# Debye temperature, Young's modulus and maximum zone-centre phonon frequency without LO shift of crystals of space group Imm2

The table lists the Debye temperature, Young's modulus and maximum zone-centre phonon frequency without LO shift of 18 crystals of space group Imm2, calculated with PET-MAD-S 1.6 in UPET 0.3.1.

| crystal | elastic Debye temperature (K) | Young's modulus (GPa) | max. phonon at Γ, no LO shift (cm⁻¹) |
|---|---|---|---|
| TiNb2CN2 | 662.4 | 352.71 | 628.32 |
| AlGa4P5 | 436.1 | 121.55 | 434.74 |
| TaNbC2 | 428.0 | 238.32 | 585.15 |
| Al3As2P | 423.3 | 105.95 | 413.38 |
| Be4CdSe4S | 388.6 | 107.85 | 561.48 |
| TaNbAs2 | 383.7 | 228.93 | 270.88 |
| Al2CuAg | 346.9 | 108.23 | 315.74 |
| Cu2SiSeS2 | 338.9 | 84.81 | 523.11 |
| Ga2InAsP2 | 338.0 | 100.19 | 349.33 |
| GaIn2P3 | 326.4 | 93.27 | 357.90 |
| Ga3SbAsP | 321.2 | 98.43 | 335.45 |
| Ga2In3As5 | 265.3 | 78.40 | 245.73 |
| Zn5Te2Se3 | 254.7 | 70.36 | 226.22 |
| In5As4P | 236.1 | 65.27 | 307.69 |
| Zn2CdHg2S5 | 218.5 | 54.10 | 312.86 |
| GaIn4Sb5 | 205.5 | 57.50 | 201.02 |
| GaInTlSb3 | 188.6 | 53.83 | 201.82 |
| Cd2HgSeS2 | 175.1 | 39.39 | 273.75 |

In general, the Debye temperature is higher where the maximum zone-centre phonon frequency without LO shift is higher. Ga3SbAsP has a higher maximum zone-centre phonon frequency without LO shift than TaNbAs2, 335.45 cm⁻¹ against 270.88 cm⁻¹. Its Debye temperature is nevertheless lower, 321.2 K against 383.7 K. The maximum zone-centre phonon frequency without LO shift is almost equal for TaNbAs2 and Cd2HgSeS2, at 270.88 cm⁻¹ and 273.75 cm⁻¹. Their Debye temperatures differ clearly, at 383.7 K and 175.1 K. The mean maximum zone-centre phonon frequency without LO shift is 494.78 cm⁻¹ for the 3 crystals that contain niobium and 337.35 cm⁻¹ for the others. The maximum zone-centre phonon frequency without LO shift ranges from 201.02 cm⁻¹ for GaIn4Sb5 to 628.32 cm⁻¹ for TiNb2CN2.